The following 12 crystals of three elements are shown with effective hole mass and band gap. The calculations used PBE and were run in CP2K. The crystal structures used here were relaxed beforehand with PBE+D3(BJ). Unlike the other values, the mean atomic mass follows directly from the formula.

```
crystal    structure  hole mass (mₑ)  mean atomic mass (u)  band gap (eV)
HfSeS           P3m1            0.31                    97          0.617
TaSbCl8         Cmmm            0.86                    59          1.118
ZrHf3S8         P2/m            0.67                    74          0.808
YAlO3           P3m1            1.31                    33          2.843
Zr2Hf3S10       C2/m            0.67                    69          0.784
Sn5SeS9         P3m1            0.54                    64          0.716
YScCl6            R3            1.44                    43          3.860
TaPF8           Cmmm            1.79                    36          2.515
PtSnS4          C2/m            0.55                    74          0.583
ZnSiO3          C2/m            1.45                    28          2.595
ZrTiI8            P2            0.58                   115          1.038
Hf3TiS8         P2/m            0.59                    70          0.381
```

Crystals with a larger band gap mostly have a larger effective hole mass too. An exception is Sn5SeS9. It has a larger band gap than Hf3TiS8 (0.716 eV and 0.381 eV), yet a smaller effective hole mass (0.54 mₑ and 0.59 mₑ).

Of these crystals, 6 contain sulfur. Their mean effective hole mass is 0.56 mₑ, against 1.24 mₑ for the others. The effective hole mass is largest for TaPF8 (1.79 mₑ) and smallest for HfSeS (0.31 mₑ).